**Ionisation energy and mean nearest-neighbour distance across a set of films that contain antimony**

Calculated with LDA in VASP 6.6.1, the ionisation energy and mean nearest-neighbour distance of 11 films that contain antimony are collected in the table below.

| crystal | crystal structure | film | ionisation energy (eV) | mean nearest-neighbour distance (Å) |
|---|---|---|---|---|
| Li3Zn2SbO6(010) | C2/m | 13.4 Å | 5.9 | 2.00 |
| Ga3SbP2(11-20) | P3m1 | 6.0 Å | 5.3 | 2.37 |
| Al2Ga2In2SbAs5(11-20) | – | 8 Å, Sb at the surface | 5.1 | 2.46 |
| Ga2InSbAs2(11-20) | P3m1 | 6.3 Å | 5.0 | 2.49 |
| In5SbAs2P2(100) | I-4m2 | 4.3 Å | 5.0 | 2.53 |
| GaSb(110) | zinc blende | 10.7 Å | 4.7 | 2.61 |
| Al5InSb6(10-10) | P31m | 19.6 Å | 4.9 | 2.65 |
| InAlSb2(11-20) | R3m | 6.7 Å | 5.0 | 2.69 |
| CdSb(010) | Pbca | 4.1 Å | 4.7 | 2.74 |
| BiSb(11-20) | R3m | 6.6 Å | 4.7 | 2.85 |
| BaCa2Sb2(11-20) | P-3m1 | 7.6 Å | 4.0 | 3.12 |

In general, a higher ionisation energy goes with a smaller mean nearest-neighbour distance in this table. The tendency does not hold for InAlSb2(11-20) and GaSb(110). Of the two, InAlSb2(11-20) has the higher ionisation energy (5.0 eV against 4.7 eV), while its mean nearest-neighbour distance is larger: 2.69 Å against 2.61 Å. Of all entries, BaCa2Sb2(11-20) shows the largest mean nearest-neighbour distance and Li3Zn2SbO6(010) the smallest, with 3.12 Å and 2.00 Å respectively.